For 10 crystals of three elements, the minimum direct gaps were calculated with r2SCAN+rVV10, using the unnamed plane-wave code, and the results are collected in the following table. The geometries were not optimised in this step, having previously been relaxed with PBE. Unlike the other quantities, the mean atomic mass is not calculated but derived from the chemical formula.

```
crystal,mean atomic mass (u),minimum direct gap (eV)
MgBe3O4 (Amm2),14.42,5.90
FeHO2 (Pnma),22.21,1.45
Be3CdO4 (Amm2),25.43,2.67
MgZnO2 (P3m1),30.42,2.16
Be3HgO4 (Amm2),36.45,1.52
ZnPtF6 (R-3),46.81,2.48
Ga3InP4 (R3m),55.99,1.29
Al3BSb4 (P-43m),72.35,0.71
MgCdTe2 (R3m),97.98,1.71
HgZnTe2 (R3m),130.29,0.23
```

The minimum direct gap ranges from 0.23 eV for HgZnTe2 to 5.90 eV for MgBe3O4. As a rule, though with some exceptions, the crystals with a larger minimum direct gap are those with a lower mean atomic mass. ZnPtF6 departs from this trend. Its minimum direct gap is larger than that of FeHO2 (2.48 eV against 1.45 eV), yet its mean atomic mass is higher (46.81 u against 22.21 u). The 3 crystals that contain beryllium have a mean minimum direct gap of 3.36 eV, compared with 1.43 eV for the remainder.